The values of maximum atomic spin moment, volume per atom and lattice parameter c in this table are calculated, not measured. They come from PBE+U runs in VASP 6.6.1 for 10 crystals of space group P4_322 that contain oxygen. The mean atomic mass is not a calculated result. It follows from the formula.

```
crystal,max. spin moment of an atom (μB),volume per atom (Å³),mean atomic mass (u),c (Å)
LiNbNiO4,1.79,11.2,31.8,8.59
LiNbVO4,2.62,11.8,30.7,8.73
LiNbCoO4,2.69,11.5,31.8,8.48
NaTaCoO4,2.72,12.4,46.7,8.60
TaCrAgO4,3.71,13.8,57.8,8.78
NaTaFeO4,3.73,12.7,46.3,8.47
TaFeCuO4,3.74,12.4,52.0,9.12
LiNbMnO4,4.56,12.1,31.3,8.64
NaNbMnO4,4.59,13.2,33.5,8.75
TaMnTlO4,4.63,14.8,72.0,8.82
```

Of all entries, TaMnTlO4 shows the largest maximum atomic spin moment (4.63 μB). The smallest maximum atomic spin moment belongs to LiNbNiO4 (1.79 μB). The maximum atomic spin moment and the volume per atom tend to rise together. Some crystals do not follow this. LiNbMnO4 has a larger maximum atomic spin moment than TaCrAgO4, at 4.56 μB against 3.71 μB. Yet its volume per atom is smaller, at 12.1 Å³ against 13.8 Å³. The maximum atomic spin moment hardly separates LiNbMnO4 (4.56 μB) from TaMnTlO4 (4.63 μB). The volume per atom does, with 12.1 Å³ against 14.8 Å³.